Calculated density and mean nearest-neighbour distance of crystals of three elements

We calculate the density and mean nearest-neighbour distance of 12 crystals of three elements. We use PET-OMat-S and run the calculations in UPET 0.3.1. The table below shows the results. No calculation gives the mean atomic mass. We take it from the formula.

| crystal | structure | mean atomic mass (u) | density (g/cm³) | mean nearest-neighbour distance (Å) |
|---|---|---|---|---|
| ScVSi4 | F222 | 35 | 3.962 | 2.55 |
| In2NiO4 | I4/mmm | 50 | 7.028 | 1.98 |
| W2TeO9 | Cm | 53 | 5.754 | 1.92 |
| Co2NiCu | P3m1 | 60 | 9.021 | 2.45 |
| WMoSi4 | P2_1/m | 65 | 7.966 | 2.61 |
| Cd2SO | P4/mmm | 68 | 6.499 | 2.55 |
| Ag4TeS5 | I4/m | 72 | 6.050 | 2.60 |
| K3Ag3Bi2 | P-6m2 | 107 | 5.385 | 3.12 |
| Zr2Pb3Se7 | I4/mmm | 113 | 6.482 | 2.75 |
| Ni6CuAu5 | Pmm2 | 117 | 12.332 | 2.51 |
| InCuAu | P-6m2 | 125 | 11.593 | 2.67 |
| MnFePt2 | I-4m2 | 125 | 14.389 | 2.68 |

W2TeO9 shows the smallest mean nearest-neighbour distance, 1.92 Å. K3Ag3Bi2 shows the largest, 3.12 Å. As a rule, a higher mean atomic mass comes with a larger mean nearest-neighbour distance. The rule is a tendency, not a law. An exception is Ni6CuAu5 against WMoSi4. Its mean atomic mass is higher (117 u against 65 u), yet its mean nearest-neighbour distance is smaller (2.51 Å against 2.61 Å).